Crystals that contain iridium: maximum atomic spin moment and formation energy

Calculated maximum atomic spin moment and formation energy are given for 13 crystals that contain iridium. The calculations used PBE and were run in VASP 6.6.1. Mean atomic masses follow from the formula of each crystal and are not results of the calculations.

\begin{tabular}{lrrr}
\hline
crystal & mean atomic mass (u) & max. spin moment of an atom (μB) & formation energy (eV/atom) \\
\hline
V3Ir5C2 (P4/mbm) & 114 & 0.00 & 0.136 \\
Co3IrRu3 (P3m1) & 96 & 1.73 & 0.084 \\
CoIr (C2/m) & 126 & 1.48 & 0.008 \\
In7FeIr2 (Fmm2) & 124 & 2.32 & -0.044 \\
Ni2Rh5Ir5B3 (Pmma) & 108 & 0.00 & -0.059 \\
Fe5Ir7B3 (Pmma) & 110 & 2.97 & -0.141 \\
Sc2VIr5C2 (P4/mbm) & 113 & 0.00 & -0.235 \\
Mg2FeIr5B2 (P4/mbm) & 109 & 2.94 & -0.419 \\
ScCoIr (Pnma) & 99 & 1.41 & -0.424 \\
Ti4Co6IrGe6 (Im-3m) & 69 & 0.00 & -0.520 \\
Al6Co2RhIr3 (P-3m1) & 80 & 0.19 & -0.861 \\
Nb2IrRuO8 (Cmmm) & 51 & 0.62 & -1.784 \\
Sr2LaIrO6 (R-3) & 60 & 1.15 & -2.298 \\
\hline
\end{tabular}

The mean atomic mass of Ni2Rh5Ir5B3 (108 u) is close to that of Mg2FeIr5B2 (109 u), while their maximum atomic spin moments differ markedly: 0.00 μB against 2.94 μB. No clear dependence of the maximum atomic spin moment on the mean atomic mass can be read from the table. Averaged over the 3 crystals that contain iron, the maximum atomic spin moment is 2.74 μB, against 0.66 μB for the remaining crystals. It is not shown here that all of these crystals are obtainable. Several may exist only on paper.